The table below lists mean nearest-neighbour distance and density for 8 crystals of two elements, calculated with vdW-DF-cx in SIESTA. The mean atomic mass column comes from the formulas, not from the calculations.

<table>
<tr><th>crystal</th><th>mean nearest-neighbour distance (Å)</th><th>mean atomic mass (u)</th><th>density (g/cm³)</th></tr>
<tr><td>Ga2Pt (antifluorite)</td><td>2.59</td><td>111.5</td><td>10.4</td></tr>
<tr><td>Ge2Sn (I-4m2)</td><td>2.60</td><td>88.0</td><td>5.3</td></tr>
<tr><td>Li2Sn5 (P4/mbm)</td><td>3.04</td><td>86.8</td><td>6.1</td></tr>
<tr><td>FeMo2 (P-3m1)</td><td>2.58</td><td>82.6</td><td>9.8</td></tr>
<tr><td>GeS2 (Pa-3)</td><td>2.48</td><td>45.6</td><td>4.1</td></tr>
<tr><td>Ti2N (rutile)</td><td>2.06</td><td>36.6</td><td>5.0</td></tr>
<tr><td>AlS (rock salt)</td><td>2.59</td><td>29.5</td><td>2.8</td></tr>
<tr><td>SiC (P3m1)</td><td>1.82</td><td>20.0</td><td>3.1</td></tr>
</table>

The mean nearest-neighbour distance is largest for Li2Sn5, with 3.04 Å, and smallest for SiC, with 1.82 Å. Crystals with a larger mean nearest-neighbour distance tend to have a higher mean atomic mass as well, though not in every case.

The tendency does not hold for Li2Sn5 and Ga2Pt. Although Li2Sn5 has the larger mean nearest-neighbour distance, 3.04 Å compared with 2.59 Å, its mean atomic mass of 86.8 u is lower than the 111.5 u of Ga2Pt. The mean nearest-neighbour distance hardly separates FeMo2 (2.58 Å) from AlS (2.59 Å), while the mean atomic mass does: 82.6 u compared with 29.5 u.